Computed maximum gap near the Fermi level, distance to the site's neighbours and substitution energy of phosphorus-doped crystals

Gathered in the table are 10 phosphorus-doped crystals, together with their maximum gap near the Fermi level, distance to the site's neighbours and substitution energy as calculated with VASP using PBE.

| crystal | crystal structure | defect | max. gap near the Fermi level (eV) | mean distance to neighbours (Å) | substitution energy (eV) |
|---|---|---|---|---|---|
| GaAlN2 | P-4m2 | P-doped, cell of 32 atoms | 1.8 | 2.226 | 2.72 |
| MgZn5O6 | P3m1 | P-doped, cell of 36 atoms | 0.3 | 2.283 | 4.50 |
| Si | diamond | P-doped, cell of 32 atoms | 0.6 | 2.350 | 0.24 |
| Mg2Cd2Te3Se | Amm2 | P-doped, cell of 32 atoms | 1.2 | 2.547 | 2.26 |
| Cd4TeSe3 | P3m1 | P-doped, +2.4% biaxial strain in the (0001) plane, cell of 32 atoms | 0.4 | 2.565 | 2.10 |
| TaNbO5 | Pmn2_1 | P-doped, cell of 28 atoms | 0.3 | 2.584 | 6.25 |
| CaMgAsBr | Pmm2 | P-doped, cell of 32 atoms | 1.0 | 2.600 | -0.06 |
| Li3SbTe4 | P-43m | P-doped, cell of 32 atoms | 0.5 | 2.609 | 1.89 |
| Bi2Sb4Te3Se6 | – | P-doped, sheet, cell of 30 atoms | 0.8 | 2.651 | 1.38 |
| CaS | zinc blende | P-doped, cell of 32 atoms | 2.6 | 2.832 | 3.60 |

Within this table, the substitution energy and the maximum gap near the Fermi level show no clear relation to each other.